**Defect formation energy, maximum gap near the Fermi level, maximum shift of a host atom and outward shift of the neighbours of tin vacancies: calculated values**

This table contains 12 tin vacancies. Their defect formation energy, maximum gap near the Fermi level, maximum shift of a host atom and outward shift of the neighbours were computed in GPAW with PBE.

```json
[
  {"crystal": "HfSn3C4", "crystal structure": "P-43m", "defect": "Sn vacancy, cell of 31 atoms", "defect formation energy (eV)": 6.257, "max. gap near the Fermi level (eV)": 0.69, "max. shift of a host atom (Å)": 0.25, "mean outward shift of neighbours (Å)": 0.24},
  {"crystal": "PbSnS2", "crystal structure": "R-3m", "defect": "Sn vacancy, cell of 27 atoms", "defect formation energy (eV)": 1.225, "max. gap near the Fermi level (eV)": 0.26, "max. shift of a host atom (Å)": 0.20, "mean outward shift of neighbours (Å)": 0.16},
  {"crystal": "SnO2", "crystal structure": "P4_2/mnm", "defect": "Sn vacancy, +3% biaxial strain in the (001) plane, cell of 23 atoms", "defect formation energy (eV)": 6.736, "max. gap near the Fermi level (eV)": 0.91, "max. shift of a host atom (Å)": 0.16, "mean outward shift of neighbours (Å)": 0.14},
  {"crystal": "Si2SnC3", "crystal structure": "Cm", "defect": "Sn vacancy (site 2 of 2), cell of 23 atoms", "defect formation energy (eV)": 4.718, "max. gap near the Fermi level (eV)": 0.38, "max. shift of a host atom (Å)": 0.24, "mean outward shift of neighbours (Å)": 0.09},
  {"crystal": "SiGeSnN4", "crystal structure": "Pm", "defect": "Sn vacancy (site 1 of 2), cell of 27 atoms", "defect formation energy (eV)": 7.536, "max. gap near the Fermi level (eV)": 0.57, "max. shift of a host atom (Å)": 0.30, "mean outward shift of neighbours (Å)": 0.08},
  {"crystal": "SnPbTeSe", "crystal structure": "R3m", "defect": "Sn vacancy, cell of 27 atoms", "defect formation energy (eV)": 1.328, "max. gap near the Fermi level (eV)": 0.45, "max. shift of a host atom (Å)": 0.17, "mean outward shift of neighbours (Å)": 0.06},
  {"crystal": "SnSb2Te4", "crystal structure": "–", "defect": "Sn vacancy, sheet, cell of 27 atoms", "defect formation energy (eV)": 1.347, "max. gap near the Fermi level (eV)": 0.59, "max. shift of a host atom (Å)": 0.38, "mean outward shift of neighbours (Å)": -0.12},
  {"crystal": "ZrSn3S8", "crystal structure": "R-3m", "defect": "Sn vacancy, cell of 23 atoms", "defect formation energy (eV)": 2.074, "max. gap near the Fermi level (eV)": 0.86, "max. shift of a host atom (Å)": 0.83, "mean outward shift of neighbours (Å)": -0.17},
  {"crystal": "SnSe2", "crystal structure": "–", "defect": "Sn vacancy, sheet, cell of 35 atoms", "defect formation energy (eV)": 2.105, "max. gap near the Fermi level (eV)": 0.38, "max. shift of a host atom (Å)": 0.76, "mean outward shift of neighbours (Å)": -0.26},
  {"crystal": "CdSnCl6", "crystal structure": "–", "defect": "Sn vacancy, sheet, cell of 31 atoms", "defect formation energy (eV)": 8.511, "max. gap near the Fermi level (eV)": 1.10, "max. shift of a host atom (Å)": 0.53, "mean outward shift of neighbours (Å)": -0.28},
  {"crystal": "HfSn2Se2S4", "crystal structure": "–", "defect": "Sn vacancy (next to 3 S and 3 Se), sheet, cell of 26 atoms", "defect formation energy (eV)": 2.312, "max. gap near the Fermi level (eV)": 0.49, "max. shift of a host atom (Å)": 2.34, "mean outward shift of neighbours (Å)": -0.38},
  {"crystal": "HfSnTe4", "crystal structure": "I-4", "defect": "Sn vacancy, −1.2% biaxial strain in the (001) plane, cell of 29 atoms", "defect formation energy (eV)": 1.213, "max. gap near the Fermi level (eV)": 0.30, "max. shift of a host atom (Å)": 1.27, "mean outward shift of neighbours (Å)": -0.84}
]
```

The maximum gap near the Fermi level ranges from 0.26 eV for the Sn vacancy in PbSnS2 to 1.10 eV for the Sn vacancy in CdSnCl6. A tendency is seen for the defect formation energy to rise with the maximum gap near the Fermi level: a larger maximum gap near the Fermi level mostly goes with a higher defect formation energy. One exception is given by the Sn vacancy in SnSb2Te4, whose maximum gap near the Fermi level (0.59 eV) is larger than that of the Sn vacancy in Si2SnC3 (0.38 eV) while its defect formation energy (1.347 eV) is lower than that of the Sn vacancy in Si2SnC3 (4.718 eV).